Shear modulus, transverse speed of sound, formation energy and elastic constant C33 across a set of crystals of space group P4/mmm

Using MACE with MACE-MPA-0, the shear modulus, transverse speed of sound, formation energy and elastic constant C33 were calculated for 20 crystals of space group P4/mmm, and the results are gathered in the table.

\begin{tabular}{lrrrr}
\hline
crystal & shear modulus (GPa) & transverse speed of sound (km/s) & formation energy (eV/atom) & C33 (GPa) \\
\hline
ZrCrCN & 149.2 & 4.76 & -0.7027 & 420 \\
HfCrCN & 157.8 & 3.92 & -0.8088 & 544 \\
SrCaSn2O6 & 82.6 & 3.84 & -2.2852 & 283 \\
ZrTaB2 & 130.8 & 3.79 & -0.5206 & 485 \\
Al4CuRh & 53.3 & 3.42 & -0.3891 & 241 \\
ZrHf5N6 & 127.0 & 3.18 & -1.8039 & 506 \\
GaCo4Ru3 & 102.5 & 3.18 & 0.0624 & 289 \\
TiAl2Rh & 55.0 & 3.10 & -0.6484 & 189 \\
Sr2RuPbO6 & 59.9 & 2.98 & -1.7939 & 210 \\
MnCo2Ni2Pt2Ru & 101.3 & 2.86 & -0.0440 & 276 \\
MnZn4Ni3 & 55.8 & 2.61 & -0.1767 & 151 \\
V5Mo3 & 52.3 & 2.58 & -0.1029 & 405 \\
Ta3AlRu2 & 77.2 & 2.43 & -0.2764 & 228 \\
CuIr & 65.6 & 2.03 & 0.2628 & 219 \\
CdPbS2 & 25.4 & 1.96 & -0.4644 & 104 \\
MgSnTe2 & 20.6 & 1.93 & -0.5385 & 74 \\
MgTiPd2 & 27.0 & 1.93 & -0.6406 & 107 \\
NaYBiI & 17.8 & 1.78 & -0.9574 & 55 \\
Cs2AlAuI6 & 8.3 & 1.29 & -0.9858 & 24 \\
Cs2IBr & 5.4 & 1.13 & -1.7642 & 24 \\
\hline
\end{tabular}

The shear modulus spans from 5.4 GPa for Cs2IBr up to 157.8 GPa for HfCrCN. Looking down the table, the crystals with a higher shear modulus mostly show a higher elastic constant C33 as well. Not every crystal follows this pattern. Compare Ta3AlRu2 and V5Mo3, whose shear modulus values are 77.2 GPa and 52.3 GPa, respectively. Although the shear modulus of Ta3AlRu2 is higher, its elastic constant C33 (228 GPa) is lower than that of V5Mo3 (405 GPa).